Calculated longitudinal speed of sound, density and Young's modulus of crystals of space group P4/mmm

This table gives longitudinal speed of sound, density and Young's modulus for 9 crystals of space group P4/mmm, all values calculated with SevenNet-l3i5+D3(BJ) in SevenNet. Whether each of these crystals can be made is not shown by such calculations. Some of them exist only on paper.

```
crystal     longitudinal speed of sound (km/s)  density (g/cm³)  Young's modulus (GPa)
Ca2TiSiO6                                  9.6            4.019                  301.5
NaLiTa2O6                                  7.2            6.547                  261.5
KNaTa2O6                                   7.0            6.813                  273.1
LaLuAl2O6                                  6.9            7.474                  292.7
Ba2SrZr3O9                                 6.9            5.776                  224.3
NaYSn2O6                                   6.8            5.685                  200.8
Ba2TaAlO6                                  6.3            7.369                  251.3
TiSnPb2O6                                  5.6            8.627                  217.1
CsRbCl2                                    3.0            3.628                   26.4
```

Among these crystals the longitudinal speed of sound is highest for Ca2TiSiO6 (9.6 km/s) and lowest for CsRbCl2 (3.0 km/s). A higher Young's modulus tends to go with a higher longitudinal speed of sound. Although the Young's modulus of LaLuAl2O6 is higher than that of NaLiTa2O6 (292.7 GPa against 261.5 GPa), its longitudinal speed of sound is lower (6.9 km/s against 7.2 km/s).